Table of distance to the site's neighbours, maximum gap near the Fermi level and change in volume per atom: point defects in crystals that contain zinc

I used VASP 6.6.1 with PBEsol to calculate the distance to the site's neighbours, maximum gap near the Fermi level and change in volume per atom of the 9 point defects in crystals that contain zinc in this table.

| crystal | crystal structure | defect | mean distance to neighbours (Å) | max. gap near the Fermi level (eV) | change in volume (%) |
|---|---|---|---|---|---|
| Mg3ZnO4 | Cm | 8.33% Al, −1.5% biaxial strain in the (11-20) plane | 1.803 | 1.8 | 0.088 |
| MgZn2O3 | P-3m1 | Al-doped, +3% biaxial strain in the (0001) plane, cell of 24 atoms | 1.990 | 1.3 | 1.010 |
| Zn2SeS | P3m1 | 5.56% Al | 2.346 | 1.2 | 1.512 |
| Mg5ZnO6 | C2/m | Al-doped, cell of 24 atoms | 1.999 | 3.2 | 1.757 |
| Zn4HgS5 | R3m | 6.67% Cl | 2.593 | 0.7 | 2.052 |
| ZnS | wurtzite | 12.5% Ga | 2.432 | 1.6 | 2.635 |
| Zn2GaCuS4 | I-42m | 6.25% Br | 2.595 | 1.0 | 2.669 |
| ZnSe | zinc blende | In-doped, cell of 32 atoms | 2.698 | 1.0 | 2.833 |
| RbZnF3 | cubic perovskite | Cd-doped, cell of 40 atoms | 2.191 | 3.4 | 3.015 |

Sorting by distance to the site's neighbours roughly reverses the order by maximum gap near the Fermi level, since larger distances to the site's neighbours tend to come with smaller maximum gaps near the Fermi level. I note Cd-doped RbZnF3 against Mg3ZnO4 with 8.33% Al as an exception: the distance to the site's neighbours is 2.191 Å vs. 1.803 Å, so the distance to the site's neighbours of Cd-doped RbZnF3 is larger, while its maximum gap near the Fermi level, 3.4 eV, is larger than the 1.8 eV I get for Mg3ZnO4 with 8.33% Al.